This table brings together the minimum optical phonon frequency, maximum zone-centre phonon frequency without LO shift and lattice parameter a of 7 crystals of space group P-4m2. The numbers come from calculations with WC in SIESTA 5.4.2.

```
crystal,min. optical phonon at Γ (cm⁻¹),"max. phonon at Γ, no LO shift (cm⁻¹)",a (Å)
B2SbAs,151.98,673.6,3.56
Li2TaSe2,60.69,519.9,3.82
Li2NbSe2,70.22,410.5,4.14
Li2CrSe2,88.79,412.3,4.18
In4Sb3P,33.71,275.5,4.51
CdHg3Te4,26.77,158.6,4.63
LiInSnSb2,29.96,254.0,4.65
```

The minimum optical phonon frequency spans from 26.77 cm⁻¹ for CdHg3Te4 up to 151.98 cm⁻¹ for B2SbAs. As a rule, though not without exceptions, a crystal with a higher minimum optical phonon frequency in this table also has a higher maximum zone-centre phonon frequency without LO shift. Not every crystal fits, though. Li2NbSe2 has a minimum optical phonon frequency of 70.22 cm⁻¹ against 60.69 cm⁻¹ for Li2TaSe2, but its maximum zone-centre phonon frequency without LO shift, at 410.5 cm⁻¹, is lower than the 519.9 cm⁻¹ of Li2TaSe2.